**Surface energy and mean nearest-neighbour distance computed for films that contain niobium**

This table holds surface energy and mean nearest-neighbour distance for 13 films that contain niobium, each obtained from SevenNet-0 calculations run in SevenNet.

\begin{tabular}{lrrrr}
\hline
crystal & crystal structure & film & surface energy (J/m²) & mean nearest-neighbour distance (Å) \\
\hline
Nb2Au3(110) & I4/mmm & 6.1 Å & 1.2 & 2.78 \\
ZrNbP(001) & Pnma & 8.2 Å & 2.0 & 2.60 \\
NbVAsP(100) & Imm2 & 6.6 Å & 1.6 & 2.47 \\
NbMnP(010) & Pnma & 3.6 Å & 2.2 & 2.35 \\
Ta2NbC3(001) & I4/mmm & 20.0 Å & 1.7 & 2.21 \\
TaNb2C3(001) & Immm & 4.8 Å & 2.8 & 2.19 \\
Hf5NbN6(100) & C2/m & 9.5 Å & 2.2 & 2.15 \\
ZrNbC2(11-20) & R-3m & 6.4 Å & 2.9 & 2.15 \\
Hf2NbN3(001) & Immm & 4.7 Å & 2.4 & 2.15 \\
NbC(001) & rock salt & 9.0 Å & 1.4 & 2.11 \\
ZrNbCN(11-20) & R3m & 6.4 Å & 2.1 & 2.10 \\
NbFeO4(010) & Cmmm & 10.1 Å & 0.4 & 1.99 \\
NbBO4(110) & I4\_1/amd & 4.4 Å & 1.1 & 1.59 \\
\hline
\end{tabular}

Sorting by mean nearest-neighbour distance gives no recognizable pattern in surface energy. Ta2NbC3(001): mean nearest-neighbour distance 2.21 Å, surface energy 1.7 J/m². TaNb2C3(001): mean nearest-neighbour distance 2.19 Å, surface energy 2.8 J/m². Close in mean nearest-neighbour distance, far apart in surface energy. The surface energy is highest for ZrNbC2(11-20) at 2.9 J/m² and lowest for NbFeO4(010) at 0.4 J/m².